## Data set of band gap and density for crystals that contain lithium

For 16 crystals that contain lithium, the table reports the band gap and density. These are calculated values: Quantum ESPRESSO 7.5 was used with PBEsol throughout. The column with the mean atomic mass is derived from the formula of each crystal rather than calculated.

```
crystal,band gap (eV),density (g/cm³),mean atomic mass (u)
Li4BrN (R-3m),1.70,2.5,20
CaLiN (Pnma),1.51,2.4,20
LiAlSi (half-Heusler),0.00,2.0,21
LiAl10CuO16 (P2/m),0.55,3.9,21
LiAl3 (Cu3Au type),0.00,2.3,22
CaLi2GeO4 (I-42m),4.25,3.7,24
Li5SbO (F-43m),0.82,2.5,25
LiAgH2O2 (Pma2),1.63,4.5,25
Li2TaNbO6 (P4/mmm),1.62,5.3,38
CaLi2PbO4 (I-42m),1.64,5.5,41
NaLiGe2 (Imm2),0.00,2.8,44
BaLiCuO2 (Imma),2.03,5.0,48
LiScTaS4 (P2/m),0.00,4.7,52
Li2LaIn (Heusler),0.00,5.1,67
CaLiAlHg (F-43m),0.00,5.8,69
LiHgN (half-Heusler),0.00,9.2,74
```

Of all crystals in the table, LiHgN has the highest density (9.2 g/cm³) and LiAlSi the lowest (2.0 g/cm³). Looking at the mean atomic mass and the density side by side, the two tend to rise together. Not every pair follows the trend. Li5SbO, whose mean atomic mass is higher than that of LiAl10CuO16 (25 u versus 21 u), has a density of 2.5 g/cm³, which is lower than the 3.9 g/cm³ found for LiAl10CuO16. Li5SbO is less dense than LiAl10CuO16 even though its atoms are heavier. The reason is that they take up more room, with a volume per atom of 16.31 Å³ against 9.10 Å³. The same kind of exception appears for NaLiGe2 and LiAgH2O2. Although NaLiGe2 has the higher mean atomic mass, with 44 u against 25 u, the density of NaLiGe2 is lower, at 2.8 g/cm³ compared with 4.5 g/cm³ for LiAgH2O2. Although the atoms of NaLiGe2 are heavier, NaLiGe2 has the lower density. This is because each atom occupies more space: 25.70 Å³, compared with 9.25 Å³ in LiAgH2O2.